### Calculated distance to the site's neighbours and change in volume per atom of point defects in crystals that contain germanium

The following values of the distance to the site's neighbours and change in volume per atom refer to 7 point defects in crystals that contain germanium and were obtained from MACE-MPA-0 calculations performed with MACE 0.3.16.

```
crystal   crystal structure                      defect  mean distance to neighbours (Å)  change in volume (%)
Si4GeC3                Amm2  Sb-doped, cell of 32 atoms                           2.4517                   2.1
Ru2SiGe              P4/mmm                      25% As                           2.5865                   1.6
Hf3Ge3N8               Imm2   C-doped, cell of 28 atoms                           2.1099                   0.9
Si5Ge3                 Cmm2                       5% Ga                           2.4235                   0.6
Si2Ge3C                P3m1  Ga-doped, cell of 24 atoms                           2.3860                   0.1
Ti2Si3Ge                 P2  Ga-doped, cell of 36 atoms                           2.7152                  -0.1
Ni4Si3Ge                 R3  Fe-doped, cell of 32 atoms                           2.5734                  -0.6
```

The distance to the site's neighbours ranges from 2.1099 Å for C-doped Hf3Ge3N8 to 2.7152 Å for Ga-doped Ti2Si3Ge. Within this table, the distance to the site's neighbours and the change in volume per atom show no clear relation to each other. A similar distance to the site's neighbours does not imply a similar change in volume per atom: Ru2SiGe with 25% As and Fe-doped Ni4Si3Ge, at 2.5865 Å and 2.5734 Å, have change in volume per atom values of 1.6 % and -0.6 %.